This entry records the mean nearest-neighbour distance and density of states near the Fermi level of 14 crystals of four elements. The values came from vdW-DF-C09 calculations run in SIESTA.

| crystal | mean nearest-neighbour distance (Å) | DOS within 0.2 eV of the Fermi level (states/eV per atom) |
|---|---|---|
| K2AgWBr6 (Fm-3m) | 2.7944 | 1.162 |
| ScGeSbSe4 (R3m) | 2.7068 | 0.303 |
| Al4CoNi2Cu (Pmmm) | 2.4876 | 0.479 |
| KLaNb2O6 (I-42m) | 2.1470 | 0.280 |
| Ti4AlMo2Sn (R-3m) | 2.7132 | 0.526 |
| TaWTe3S (P3m1) | 2.6765 | 0.743 |
| GaSbTe2Se (R3m) | 2.8645 | 0.175 |
| LaTi2SbO6 (Cm) | 2.0409 | 0.168 |
| Al4CoNi2Ir (Pmmm) | 2.4934 | 0.457 |
| AlInTeSe2 (R3m) | 2.7195 | 0.258 |
| Ta5AlSiC3 (R3m) | 2.3001 | 0.342 |
| ZrNbPb2O6 (P4mm) | 2.1883 | 0.402 |
| NiCu2PdSn4 (P-3m1) | 2.5997 | 0.389 |
| Cu2GeSnO4 (P4mm) | 2.0009 | 0.353 |

The highest density of states near the Fermi level in the table was found for K2AgWBr6, at 1.162 states/eV per atom. The lowest density of states near the Fermi level was that of LaTi2SbO6, at 0.168 states/eV per atom. No clear tendency linked the mean nearest-neighbour distance to the density of states near the Fermi level among these crystals. For the 3 crystals that contain antimony, the mean density of states near the Fermi level came to 0.215 states/eV per atom. For the remaining crystals it came to 0.490 states/eV per atom.